Calculated formation energy, density of states near the Fermi level and density of crystals that contain lead

The table lists the formation energy, density of states near the Fermi level and density of 10 crystals that contain lead, as calculated with MS2 in VASP 6.6.1. Values of mean atomic mass are taken from the formula and were not calculated.

| crystal | structure | formation energy (eV/atom) | mean atomic mass (u) | DOS within 0.2 eV of the Fermi level (states/eV per atom) | density (g/cm³) |
|---|---|---|---|---|---|
| Ni2RuPb | Heusler | 0.38 | 106 | 1.00 | 12.824 |
| Ge5Pb3 | P3m1 | 0.27 | 123 | 0.15 | 6.988 |
| AuPb4 | Fd-3m | 0.26 | 205 | 0.52 | 10.879 |
| GeSn2Pb3 | Imm2 | 0.24 | 155 | 0.18 | 7.237 |
| Ge5Pb3 | Pm | 0.22 | 123 | 0.29 | 7.302 |
| Ge5Sn2Pb | P3m1 | 0.17 | 101 | 0.24 | 6.061 |
| ZnPb3 | P6_3/mmc | 0.15 | 172 | 0.48 | 10.803 |
| LiRuPb2 | Heusler | 0.09 | 131 | 0.46 | 11.547 |
| AuPb4 | Ccce | -0.04 | 205 | 0.48 | 12.261 |
| Li2MgPb | Heusler | -0.27 | 61 | 0.25 | 5.265 |

At the top of the range in density of states near the Fermi level stands Ni2RuPb with 1.00 states/eV per atom. At the bottom stands Ge5Pb3 (P3m1) with 0.15 states/eV per atom. Crystals with a higher density of states near the Fermi level mostly have a higher density as well. One exception is given by Li2MgPb and Ge5Pb3 (P3m1), with values of density of states near the Fermi level of 0.25 states/eV per atom and 0.15 states/eV per atom and values of density of 5.265 g/cm³ and 6.988 g/cm³. Here the crystal with the higher density of states near the Fermi level, Li2MgPb, has the lower density.